This table gives calculated values, not measured ones: the ionisation energy and minimum direct gap of 13 films with (11-20) faces, obtained with HSE06@PBE in GPAW. A relaxation with PBEsol precedes these calculations and supplies the crystal structures.

```
crystal         crystal structure                    film  ionisation energy (eV)  minimum direct gap (eV)
AlInO3(11-20)                 R3m                   4.9 Å                     7.4                      2.9
CdSe(11-20)              wurtzite                   6.5 Å                     6.4                      2.6
GaInS3(11-20)                 R3c                   6.4 Å                     6.9                      2.0
AlInAs2(11-20)                R3m                   4.2 Å                     5.8                      2.5
AlGaO3(11-20)                 R3c                   9.8 Å                     8.4                      4.0
MgZnS2(11-20)                 R3m                   7.8 Å                     7.0                      4.0
Mg2ZnS3(11-20)              P-3m1                   3.6 Å                     6.2                      3.0
NaSnN(11-20)               P6_3mc                   5.0 Å                     3.4                      1.5
AlSb(11-20)              wurtzite                  10.9 Å                     5.3                      1.9
Ga3AlN4(11-20)               P3m1                   6.3 Å                     6.8                      3.3
Mg2AsI(11-20)                 R3m                   6.6 Å                     5.4                      2.1
ZnHgS2(11-20)                P3m1                   5.9 Å                     6.7                      2.8
KBiS2(11-20)                    –  10 Å, K at the surface                     4.8                      1.8
```

Ranking the crystals by ionisation energy and by minimum direct gap gives broadly similar orders, with a higher ionisation energy usually meaning a larger minimum direct gap. GaInS3(11-20) departs from this tendency: its ionisation energy is higher than that of Mg2ZnS3(11-20) (6.9 eV against 6.2 eV), yet its minimum direct gap is smaller (2.0 eV against 3.0 eV). A further exception is AlInO3(11-20). Compared with Ga3AlN4(11-20), it shows a higher ionisation energy (7.4 eV versus 6.8 eV) but a minimum direct gap that is smaller (2.9 eV versus 3.3 eV). GaInS3(11-20) and Ga3AlN4(11-20) have nearly the same ionisation energy (6.9 eV and 6.8 eV) but clearly different values of the minimum direct gap (2.0 eV and 3.3 eV).